The table below gives the volume per atom and density of 12 crystals of two elements, all calculated with rSCAN in VASP.

```
crystal             volume per atom (Å³)  density (g/cm³)
BeS (zinc blende)                  14.34              2.4
ZrO2 (rutile)                      12.82              5.3
SnTe2 (Pa-3)                       36.69              5.6
YZn (CsCl type)                    22.62              5.7
Zr3N4 (Fd-3m)                      13.59              5.8
GaBi (zinc blende)                 32.19              7.2
MoB2 (P6/mmm)                       8.73              7.5
AlPb (P4/mmm)                      24.90              7.8
InN (rock salt)                    12.53              8.5
LaPb3 (Cu3Au type)                 30.23             10.4
ReMo3 (P4/mmm)                     15.41             12.8
FePt (P4/mmm)                      13.88             15.0
```

Sorting by density does not sort the volume per atom in any recognizable way. Density is the mean atomic mass in u divided by the volume per atom in Å³, multiplied by 1.6605 to give g/cm³.